Each row of the table is one of 7 point defects in crystals that contain germanium. The columns hold defect formation energy and outward shift of the neighbours. These were obtained from calculations with MACE-MPA-0 in MACE 0.3.16.

\begin{tabular}{lrrrr}
\hline
crystal & crystal structure & defect & defect formation energy (eV) & mean outward shift of neighbours (Å) \\
\hline
Si3GeSn2N8 & Pm & N vacancy (site 8 of 8), cell of 27 atoms & 4.197 & -0.02 \\
Pt2SiGe & Pmc2\_1 & Si-on-Ge antisite, cell of 32 atoms & -0.533 & -0.06 \\
SiGe5 & R3 & Ge vacancy (site 6 of 6), cell of 23 atoms & 2.325 & -0.31 \\
Si5GeN8 & I-4 & Si vacancy (site 2 of 2), cell of 27 atoms & 9.439 & 0.19 \\
Si6GeC5 & Pmm2 & C vacancy (site 1 of 3), cell of 47 atoms & 2.591 & -0.09 \\
Si5GeSn2 & Cmm2 & Ge-on-Sn antisite, cell of 32 atoms & -0.228 & -0.14 \\
Si2GeSnO8 & Cmmm & Si vacancy, cell of 23 atoms & 12.938 & 0.16 \\
\hline
\end{tabular}

The outward shift of the neighbours and the defect formation energy mostly rise together. Where the outward shift of the neighbours is larger, the defect formation energy is usually higher too. The Si-on-Ge antisite in Pt2SiGe and the Ge vacancy in SiGe5 are an example of an exception. Although the outward shift of the neighbours of the Si-on-Ge antisite in Pt2SiGe is larger, at -0.06 Å against -0.31 Å, its defect formation energy is lower, at -0.533 eV against 2.325 eV. The workflow treats the defects as neutral. The reference for exchanged atoms is the pure elements.